Computed band gap, ionisation energy and electron affinity for a set of films with (11-20) faces that contain nitrogen

We report the band gap, ionisation energy and electron affinity of 11 films with (11-20) faces that contain nitrogen, calculated at the HSE06@PBE level with GPAW. The calculations employ structures relaxed in advance with PBEsol.

| crystal | crystal structure | film | band gap (eV) | ionisation energy (eV) | electron affinity (eV) |
|---|---|---|---|---|---|
| GaInN2(11-20) | – | 7 Å, Ga at the surface | 1.88 | 6.5 | 4.647 |
| AlBPN(11-20) | R3m | 4.7 Å | 1.39 | 5.7 | 4.319 |
| B10As2P3N5(11-20) | – | 7 Å, As at the surface | 1.12 | 5.2 | 4.108 |
| InAlN2(11-20) | R3m | 9.9 Å | 1.96 | 6.0 | 4.065 |
| Al3Ga5In2N10(11-20) | – | 8 Å, In at the surface | 2.52 | 6.3 | 3.769 |
| AlGa2N3(11-20) | P3m1 | 7.9 Å | 3.01 | 6.5 | 3.506 |
| Ga3AlN4(11-20) | P3m1 | 7.9 Å | 3.20 | 6.6 | 3.425 |
| AlB3N4(11-20) | P3m1 | 6.7 Å | 3.50 | 6.2 | 2.723 |
| AlN(11-20) | wurtzite | 9.3 Å | 4.29 | 6.8 | 2.482 |
| Ca2NCl(11-20) | R-3m | 5.4 Å | 1.51 | 3.4 | 1.886 |
| Ca2BrN(11-20) | R-3m | 7.3 Å | 2.13 | 3.7 | 1.607 |

Across the table, the band gap spans from 1.12 eV in B10As2P3N5(11-20) up to 4.29 eV in AlN(11-20). A higher ionisation energy is, for the most part, accompanied by a larger band gap. One exception is GaInN2(11-20) relative to AlB3N4(11-20). The ionisation energy is 6.5 eV for GaInN2(11-20) and 6.2 eV for AlB3N4(11-20), but the band gap of GaInN2(11-20), 1.88 eV, is smaller than the 3.50 eV of AlB3N4(11-20). GaInN2(11-20) and Ga3AlN4(11-20) have nearly the same ionisation energy (6.5 eV and 6.6 eV) but clearly different values of the band gap (1.88 eV and 3.20 eV).